Results for crystals that contain lanthanum: Debye temperature and density

For 11 crystals that contain lanthanum, the Debye temperature and density were computed at the PBE level in VASP and are listed here. The column for mean atomic mass came from the formula alone, not from the calculations.

```json
[
  {"crystal": "LaTl3 (Cu3Au type)", "elastic Debye temperature (K)": 146.75, "mean atomic mass (u)": 188.01, "density (g/cm³)": 10.602},
  {"crystal": "LaSe (rock salt)", "elastic Debye temperature (K)": 245.11, "mean atomic mass (u)": 108.94, "density (g/cm³)": 6.364},
  {"crystal": "NaLaPI (P4/mmm)", "elastic Debye temperature (K)": 245.79, "mean atomic mass (u)": 79.94, "density (g/cm³)": 4.371},
  {"crystal": "LaPd3 (Cu3Au type)", "elastic Debye temperature (K)": 267.60, "mean atomic mass (u)": 114.54, "density (g/cm³)": 10.048},
  {"crystal": "LaAs (rock salt)", "elastic Debye temperature (K)": 276.09, "mean atomic mass (u)": 106.92, "density (g/cm³)": 5.981},
  {"crystal": "LaTlO3 (cubic perovskite)", "elastic Debye temperature (K)": 282.01, "mean atomic mass (u)": 78.26, "density (g/cm³)": 8.126},
  {"crystal": "LaP (rock salt)", "elastic Debye temperature (K)": 323.56, "mean atomic mass (u)": 84.94, "density (g/cm³)": 5.098},
  {"crystal": "LaAl2 (cubic Laves)", "elastic Debye temperature (K)": 366.82, "mean atomic mass (u)": 64.29, "density (g/cm³)": 4.742},
  {"crystal": "LaOF (half-Heusler)", "elastic Debye temperature (K)": 370.30, "mean atomic mass (u)": 57.97, "density (g/cm³)": 6.031},
  {"crystal": "LaOF (R-3m)", "elastic Debye temperature (K)": 378.59, "mean atomic mass (u)": 57.97, "density (g/cm³)": 5.959},
  {"crystal": "LaYAlGaO6 (R3)", "elastic Debye temperature (K)": 547.31, "mean atomic mass (u)": 42.05, "density (g/cm³)": 6.143}
]
```

- The mean atomic mass and the Debye temperature mostly moved in opposite directions: where the mean atomic mass was higher, the Debye temperature was usually lower.
- Comparing LaAs with NaLaPI gave an exception. LaAs had a higher mean atomic mass, 106.92 u against 79.94 u, and still a Debye temperature that was higher, 276.09 K against 245.79 K.
- Taking only the 4 crystals that contain oxygen gave a mean Debye temperature of 394.55 K. The other crystals averaged 267.39 K.
- The highest Debye temperature in the table was found for LaYAlGaO6, at 547.31 K. The lowest Debye temperature was that of LaTl3, at 146.75 K.